### Survey of density and mean nearest-neighbour distance in crystals of three elements

The table below lists the density and mean nearest-neighbour distance of 16 crystals of three elements, all calculated with PBE in CP2K.

```
crystal	structure	density (g/cm³)	mean nearest-neighbour distance (Å)
ScH2F	P4/mmm	1.789	1.9647
CdCo2O4	spinel	6.450	1.9785
ScAlN2	I4_1/amd	4.100	2.0469
Si5Pb3C4	P3m1	6.271	2.0873
NbAlC2	P4/mmm	5.663	2.1902
Nb3CN2	P6_322	8.033	2.2277
Ag3BSe3	R-3c	5.544	2.2887
LiTaS2	P6_3/mmc	5.557	2.3257
Al3Co2Rh	P-3m1	6.816	2.4728
Si2Ge7Sn	Imm2	4.652	2.4776
Al2CoNi	Cmmm	5.997	2.4839
NbCo2Cu	P4/mmm	8.887	2.5522
Cd2SeS	R-3m	6.250	2.7972
Zr2HfZn	Heusler	8.659	2.9833
Ca4Te3Se	Pm-3m	4.134	3.1493
CsSnI3	P4/mbm	4.232	3.3574
```

The mean nearest-neighbour distance spans from 1.9647 Å for ScH2F up to 3.3574 Å for CsSnI3. The mean nearest-neighbour distance does not follow the density in any obvious way here. The density hardly separates ScAlN2 from Ca4Te3Se (4.100 g/cm³ against 4.134 g/cm³), while the mean nearest-neighbour distance does, at 2.0469 Å and 3.1493 Å.